The table lists the band gap and formation energy of 8 crystals that contain nitrogen, calculated with PBE in CP2K.

```
crystal,band gap (eV),formation energy (eV/atom)
AlGa5N6 (R3),2.0,-0.652
Sc2AlN3 (R3),1.7,-1.622
Sc3InN4 (P2/m),0.6,-1.382
YSc2AlN4 (Cmme),0.4,-1.518
Sc5ZrN6 (C2/m),0.0,-1.961
ZrVSiN (R3m),0.0,-0.829
TiMoCN (P3m1),0.0,-0.546
LuN (rock salt),0.0,-1.860
```

The band gap does not follow the formation energy in any clear way here. For the 3 crystals that contain aluminium, the mean band gap is 1.4 eV. For the rest it is 0.1 eV.